Minimum optical phonon frequency, mean nearest-neighbour distance and maximum zone-centre phonon frequency without LO shift in a set of crystals of 5 elements

The table covers 9 crystals of 5 elements. Its columns give the minimum optical phonon frequency, mean nearest-neighbour distance and maximum zone-centre phonon frequency without LO shift, computed with MACE-MPA-0 in MACE 0.3.16.

```
crystal         structure  min. optical phonon at Γ (cm⁻¹)  mean nearest-neighbour distance (Å)  max. phonon at Γ, no LO shift (cm⁻¹)
ZrHfSnPbO6          F-43m                           -192.9                               2.2498                                810.66
CaZrSnPbO6          F-43m                           -203.6                               2.2302                                791.38
RbSrLaMoO6          F-43m                           -163.0                               2.2107                                791.50
SrCaHf4Sn2O12      I4/mmm                           -155.5                               2.1926                                798.79
LaTiFePbO6          F-43m                           -188.5                               2.1379                                573.99
Cs2CdFeSi6N6        Fm-3m                           -114.5                               2.0331                               1129.36
Na2SnSbCO7         P2_1/m                            -47.2                               1.8182                               1552.23
Li3GaMo2As2O14        P-1                             69.3                               1.8144                                899.25
YNbSiGeO8           I-4m2                            114.1                               1.7853                                980.79
```

On the whole, a crystal with a larger mean nearest-neighbour distance has a lower minimum optical phonon frequency. This is a tendency, not a law. ZrHfSnPbO6 is an exception. Its mean nearest-neighbour distance is larger than that of CaZrSnPbO6 (2.2498 Å against 2.2302 Å). Yet its minimum optical phonon frequency is higher: -192.9 cm⁻¹ against -203.6 cm⁻¹. Of all the crystals here, ZrHfSnPbO6 has the largest mean nearest-neighbour distance: 2.2498 Å. At the other end sits YNbSiGeO8, with 1.7853 Å. Read the minus signs with care. A negative entry here is an imaginary frequency, and it tells us that the structure is unstable as it stands.